## Crystals of the Cu3Au type: Drude plasma energy, shear modulus and maximum atomic spin moment

Here are 8 crystals of the Cu3Au type together with their Drude plasma energy, shear modulus and maximum atomic spin moment. These values are calculated, not measured: the method is PBEsol, and the program is VASP.

| crystal | Drude plasma energy (eV) | shear modulus (GPa) | max. spin moment of an atom (μB) |
|---|---|---|---|
| GaFe3 | 3.318 | 67 | 2.332 |
| Fe3Si | 3.596 | 64 | 2.032 |
| GaNi3 | 4.340 | 85 | 0.258 |
| FeCu3 | 5.173 | 37 | 2.552 |
| Fe3Cu | 5.531 | 84 | 1.981 |
| Ni3Ag | 5.774 | 79 | 0.510 |
| FeNi3 | 5.907 | 107 | 2.832 |
| Co3Pd | 6.675 | 108 | 1.749 |

Reading down the shear modulus column, Co3Pd has the highest value at 108 GPa, and FeCu3 has the lowest at 37 GPa. Comparing the columns, crystals with a higher Drude plasma energy mostly have a higher shear modulus as well. A departure from this is found for FeCu3 and GaFe3. Although the Drude plasma energy of FeCu3 is higher (5.173 eV versus 3.318 eV), its shear modulus is lower (37 GPa versus 67 GPa).